## Results for crystals that contain chlorine: density and mean nearest-neighbour distance

Listed below are the density and mean nearest-neighbour distance of 18 crystals that contain chlorine, as calculated with PET-OMat-S+D3(BJ) in UPET 0.3.1.

```
crystal       structure  density (g/cm³)  mean nearest-neighbour distance (Å)
BeCl2         CdI2 type            2.553                               2.2479
AlCuCl4            P2/m            3.129                               2.3435
Cu4I3Cl              Cm            5.681                               2.4527
CuCl        zinc blende            4.369                               2.3033
CuTe2Cl          P2_1/c            5.798                               2.4437
NiCl2              R-3m            3.704                               2.3824
CsScCl4        P4_2/nmc            2.382                               2.5417
SiH9C3Cl         P2_1/m            1.188                               1.2255
AlCuBr2Cl2           Cm            3.867                               2.3918
NaCl          NiAs type            2.188                               2.8175
K5BrCl4            R-3m            2.189                               3.1530
Rb2Au2I5Cl           Cm            5.425                               2.7706
Cu2GeCl6            R-3            3.587                               2.2314
BiCl3               P-3            3.889                               2.7286
CuBiSCl2           Cmcm            5.895                               2.5432
NbSbCl8            Cmmm            3.057                               2.4039
NbCl3O          P-42_1m            3.049                               2.1550
BiCl3              C2/m            4.182                               2.7354
```

There is no clear connection between the mean nearest-neighbour distance and the density of these crystals. Splitting the table helps here: the 7 crystals that contain copper have an average density of 4.618 g/cm³, the other crystals one of 3.073 g/cm³.